# Crystals that contain bismuth: band gaps

Calculations with GPAW at the TASK level furnish the band gaps of the 7 crystals that contain bismuth collected in the following table. The calculations start from structures that had been relaxed with PBE. The mean atomic mass requires no calculation, being determined by the composition.

```
crystal,mean atomic mass (u),band gap (eV)
BiClO (P4/nmm),86.8,3.881
LuBi2ClO4 (P4/mmm),86.5,2.513
Sc3BiTe4Se2 (Pm),101.2,1.677
ZrCoBi (half-Heusler),119.7,1.277
ScBiSb2Te4Se2 (Pm),116.6,1.230
BiSb3Te4Se2 (Pm),124.3,0.975
Sc2BiSbTe4Se2 (Pm),108.9,0.947
```

The mean atomic mass and the band gap broadly move in opposite directions: where the one is higher, the other is usually smaller. Compare ZrCoBi with Sc2BiSbTe4Se2: the mean atomic mass is higher for ZrCoBi (119.7 u, against 108.9 u), whereas the band gap is larger (1.277 eV, against 0.947 eV). The extremes of band gap are found in BiClO (3.881 eV) and Sc2BiSbTe4Se2 (0.947 eV).